Below are 8 films with (001) faces that contain copper with their work function and density of states near the Fermi level. All values are calculated, with PBE in CP2K. I had relaxed the crystal structures with PBEsol before these calculations.

| crystal | crystal structure | film | work function (eV) | DOS within 0.2 eV of the Fermi level (states/eV per atom) |
|---|---|---|---|---|
| Ni2CuRu2(001) | C2/m | 10.8 Å | 5.06 | 1.48 |
| TiNbCu2(001) | P2/m | 8.8 Å | 4.45 | 1.14 |
| Co2Cu3(001) | Immm | 6.1 Å | 4.73 | 0.81 |
| MgAl2Cu(001) | Cmcm | 7.1 Å | 4.13 | 0.50 |
| Al2Cu3(001) | – | 10 Å, Al at the surface | 4.40 | 0.31 |
| Cu2Au(001) | – | 11 Å, Au at the surface | 5.14 | 0.29 |
| Cu(001) | fcc | 10.7 Å | 4.66 | 0.29 |
| Mg5Zn3Cu2O10(001) | – | 11 Å, Cu at the surface | 4.64 | 0.22 |

The density of states near the Fermi level and the work function do not appear to be related in any clear way here.